### Calculated maximum zone-centre phonon frequency without LO shift, minimum optical phonon frequency, volume per atom and band gap of crystals that contain mercury

Calculations with r2SCAN+rVV10 in the unnamed code supply the maximum zone-centre phonon frequency without LO shift, minimum optical phonon frequency, volume per atom and band gap of the 9 crystals that contain mercury shown below.

\begin{tabular}{lrrrr}
\hline
crystal & max. phonon at Γ, no LO shift (cm⁻¹) & min. optical phonon at Γ (cm⁻¹) & volume per atom (Å³) & band gap (eV) \\
\hline
Ba4CdHgSn2 (R-3m) & 98 & 33.0 & 36.9 & 0.000 \\
HgPbI4 (R-3m) & 131 & 14.5 & 39.1 & 1.428 \\
Hg2TeSe (R3m) & 164 & 14.6 & 31.8 & 0.000 \\
CdHgS2 (P3m1) & 296 & 27.3 & 25.3 & 0.555 \\
ZnHg2SeS2 (P3m1) & 297 & 16.4 & 24.4 & 0.000 \\
HgGeS (P3m1) & 378 & 22.3 & 25.0 & 0.794 \\
HgPb3O4 (P4/mmm) & 390 & -225.1 & 16.9 & 0.000 \\
Be3HgO4 (I-42m) & 706 & 149.4 & 8.9 & 2.050 \\
HgSO4 (F-43m) & 1130 & -144.0 & 24.8 & 2.323 \\
\hline
\end{tabular}

The volume per atom generally decreases as the maximum zone-centre phonon frequency without LO shift increases. Where the maximum zone-centre phonon frequency without LO shift is higher, the volume per atom is for the most part smaller. The tendency does not hold for HgSO4 and HgPb3O4. With a maximum zone-centre phonon frequency without LO shift of 1130 cm⁻¹, HgSO4 lies above HgPb3O4 at 390 cm⁻¹, yet the volume per atom of HgSO4 is larger, with 24.8 Å³ against 16.9 Å³. The largest volume per atom in the table belongs to HgPbI4 (39.1 Å³). The smallest is that of Be3HgO4 (8.9 Å³). Negative values in the phonon table are to be read as imaginary frequencies, and their presence shows that the structure, in this form, is not stable.